# Values of density, formation energy, effective electron mass and volume per atom in a set of crystals that contain selenium

The table lists the density, formation energy, effective electron mass and volume per atom of 7 crystals that contain selenium, calculated with PBEsol in VASP 6.6.1.

```
crystal       structure  density (g/cm³)  formation energy (eV/atom)  electron mass (mₑ)  volume per atom (Å³)
TiSnSe4O12          P-1             4.31                       -1.37                 2.3                  14.4
PdPt3Se4S4          P-1             7.39                       -0.29                 0.6                  21.3
Zn4Be2Te3Se3         Cm             5.36                       -0.49                 0.2                  23.2
LaScB2Se6           R-3             4.54                       -0.82                 0.9                  24.8
Zn2Cd2Te3Se         R3m             5.75                       -0.42                 0.1                  29.5
Hg2PbSeS2         I-4m2             7.03                       -0.20                 0.3                  29.6
CdGePbSe4           I-4             5.54                       -0.33                 0.7                  30.3
```

Hg2PbSeS2 has the highest formation energy (-0.20 eV/atom) and TiSnSe4O12 the lowest formation energy (-1.37 eV/atom). Across the table, a higher formation energy and a higher density generally occur together. Hg2PbSeS2 runs against this trend: its formation energy is higher than that of PdPt3Se4S4 (-0.20 eV/atom against -0.29 eV/atom), yet its density is lower (7.03 g/cm³ against 7.39 g/cm³).